**Defect formation energy and density of states near the Fermi level of point defects in crystals that contain molybdenum**

The data set contains 15 point defects in crystals that contain molybdenum. For each, the defect formation energy and density of states near the Fermi level were calculated with PBEsol, using CP2K.

\begin{tabular}{lrrrr}
\hline
crystal & crystal structure & defect & defect formation energy (eV) & DOS within 0.4 eV of the Fermi level (states/eV per atom) \\
\hline
PtIrMo6 & Pm-3 & Mo-on-Ir antisite, cell of 32 atoms & 0.59 & 0.97 \\
Ta3WMo3 & R3m & Ta vacancy (site 3 of 3), cell of 27 atoms & 4.99 & 0.70 \\
NbW3Mo3 & R3m & Nb vacancy, cell of 27 atoms & 4.16 & 0.54 \\
WMoN2 & P-6m2 & W-on-Mo antisite, cell of 32 atoms & 0.37 & 0.52 \\
TiAl2Mo3C2 & P3m1 & Ti vacancy, cell of 31 atoms & 4.59 & 0.50 \\
PtMoO4 & Cmmm & Mo-on-Pt antisite, cell of 24 atoms & -3.38 & 0.48 \\
TiPd2MoSi4 & P4/mmm & H interstitial, cell of 33 atoms & 0.65 & 0.46 \\
MoN & P6\_3mc & Mo vacancy (site 1 of 2), cell of 31 atoms & 1.24 & 0.42 \\
ZrMoN2 & P-6m2 & N vacancy, −0.5\% biaxial strain in the (0001) plane, cell of 35 atoms & 1.24 & 0.42 \\
NbMoN2 & P-6m2 & H interstitial, cell of 37 atoms & 1.39 & 0.42 \\
MoP & WC type & Mo interstitial, cell of 37 atoms & 9.43 & 0.41 \\
HfMoN2 & P-6m2 & N vacancy (next to 3 Hf and 2 Mo), cell of 31 atoms & 2.16 & 0.40 \\
W2MoSi6 & Fmmm & Si vacancy (next to 3 Mo, 5 Si and 2 W), cell of 26 atoms & 3.08 & 0.34 \\
Al10WMo & P312 & Al vacancy (site 4 of 5), cell of 35 atoms & 2.09 & 0.28 \\
WMoSi4 & Cmmm & Mo-on-W antisite, cell of 36 atoms & -0.30 & 0.12 \\
\hline
\end{tabular}

The Mo-on-Ir antisite in PtIrMo6 shows the highest density of states near the Fermi level in the set, 0.97 states/eV per atom, while the Mo-on-W antisite in WMoSi4 shows the lowest, 0.12 states/eV per atom. No systematic connection between the defect formation energy and the density of states near the Fermi level is apparent in these data. For the 3 crystals that contain silicon, the density of states near the Fermi level averages 0.31 states/eV per atom. The other crystals average 0.51 states/eV per atom. The energies listed refer to neutral defects, for which atoms are exchanged with the pure elements.